## The formation energy, minimum optical phonon frequency, shear modulus and maximum zone-centre phonon frequency without LO shift of crystals of space group Cmmm from calculation

For 8 crystals of space group Cmmm, the formation energy, minimum optical phonon frequency, shear modulus and maximum zone-centre phonon frequency without LO shift were computed at the MACE-MPA-0 level with MACE 0.3.16. The values are given in the table.

| crystal | formation energy (eV/atom) | min. optical phonon at Γ (cm⁻¹) | shear modulus (GPa) | max. phonon at Γ, no LO shift (cm⁻¹) |
|---|---|---|---|---|
| Zr2NbSiO8 | −2.99 | −83 | 88.6 | 735 |
| NaLiNb2O6 | −2.55 | −234 | 91.3 | 855 |
| SiGeO4 | −2.27 | 192 | 166.9 | 859 |
| IrRu3O8 | −1.12 | 143 | 79.2 | 605 |
| KLiTa2S6 | −0.89 | −240 | 36.3 | 413 |
| Ta3NbC4 | −0.62 | 84 | 207.2 | 681 |
| TaW7 | −0.03 | 47 | 136.5 | 201 |
| Co5Ir | 0.04 | 123 | 117.9 | 222 |

Among these crystals, the maximum zone-centre phonon frequency without LO shift was highest for SiGeO4, with 859 cm⁻¹, and lowest for TaW7, with 201 cm⁻¹. The data showed a general tendency for the maximum zone-centre phonon frequency without LO shift to be lower where the formation energy was higher. Against this tendency, the formation energy of SiGeO4 (−2.27 eV/atom) exceeded that of Zr2NbSiO8 (−2.99 eV/atom), while the maximum zone-centre phonon frequency without LO shift of SiGeO4, at 859 cm⁻¹, was higher than that of Zr2NbSiO8, at 735 cm⁻¹. The mean maximum zone-centre phonon frequency without LO shift was 764 cm⁻¹ among the 4 crystals that contain oxygen and 379 cm⁻¹ among the others.

Imaginary phonon frequencies were listed as negative values in the table, and their presence showed that the structure was unstable in the form considered.